Calculated transverse speed of sound and Young's modulus are given for 16 crystals of three elements. The calculations used SevenNet-l3i5+D3(BJ) and were run in SevenNet 0.13.0.

\begin{tabular}{lrr}
\hline
crystal & transverse speed of sound (km/s) & Young's modulus (GPa) \\
\hline
GaAgTe2 (I-42d) & 1.206 & 24.38 \\
Ti2GeO6 (C2) & 2.040 & 28.95 \\
HfSiO4 (P2) & 1.668 & 36.31 \\
GaInS3 (R3c) & 1.675 & 36.43 \\
Zn3Cd2Te5 (R3m) & 1.594 & 39.23 \\
NaBiSe2 (R-3m) & 1.751 & 49.30 \\
Na2GeO2 (P2\_12\_12\_1) & 2.884 & 69.55 \\
In2AsP (P-4m2) & 2.331 & 72.71 \\
CaMg2As2 (P-3m1) & 3.049 & 81.94 \\
SnSiO3 (Cm) & 2.694 & 93.16 \\
YPtSb (half-Heusler) & 2.052 & 107.82 \\
Si3Sn3N8 (Imm2) & 4.073 & 262.74 \\
Al3InO6 (R3) & 4.676 & 282.75 \\
AlGaO3 (R32) & 4.647 & 288.59 \\
TiSiO4 (Cmmm) & 5.676 & 342.29 \\
HfSi5N8 (R-3m) & 5.657 & 450.79 \\
\hline
\end{tabular}

The transverse speed of sound and the Young's modulus broadly rise together: a higher transverse speed of sound usually comes with a higher Young's modulus. A counterexample is Ti2GeO6 against Zn3Cd2Te5: its transverse speed of sound is higher (2.040 km/s against 1.594 km/s), but its Young's modulus of 28.95 GPa is lower than the 39.23 GPa of Zn3Cd2Te5.